Calculated band gap and refractive index for crystals that contain fluorine

I calculated the band gap and refractive index of 10 crystals that contain fluorine with PBEsol, using Quantum ESPRESSO 7.5, and collected the results in the following table. For the geometry, structures that had previously been relaxed with PBE were used. The mean atomic mass was not calculated in the runs. It was worked out from the chemical formula.

```
crystal	band gap (eV)	long-wavelength refractive index	mean atomic mass (u)
BaBrF (P4/nmm)	4.7	1.8	78.74
BeF2 (fluorite)	6.0	1.6	15.67
BeF2 (rutile)	8.6	1.5	15.67
CaF2 (fluorite)	6.9	1.5	26.02
Li2HfF6 (P-31m)	7.6	1.5	34.04
NaLi3F4 (Pm-3m)	7.5	1.4	14.98
CsRbGeF6 (F-43m)	5.9	1.4	45.00
Rb2GeF6 (Fm-3m)	5.9	1.4	39.73
Na3LiF4 (Pm-3m)	6.3	1.4	18.99
BeF2 (P3_121)	8.2	1.3	15.67
```

The band gap ranged from 4.7 eV for BaBrF to 8.6 eV for BeF2 (rutile). When the crystals were compared, those with a larger band gap mostly had a lower mean atomic mass. An exception to this was Li2HfF6: its band gap (7.6 eV) was larger than that of BeF2 (fluorite) (6.0 eV), but its mean atomic mass (34.04 u) was higher than that of BeF2 (fluorite) (15.67 u). BeF2 (fluorite) and CsRbGeF6 had almost the same band gap (6.0 eV and 5.9 eV), but their mean atomic mass differed clearly, at 15.67 u and 45.00 u. Averaged over the 3 crystals that contain beryllium, the band gap was 7.6 eV. For the other crystals it was 6.4 eV.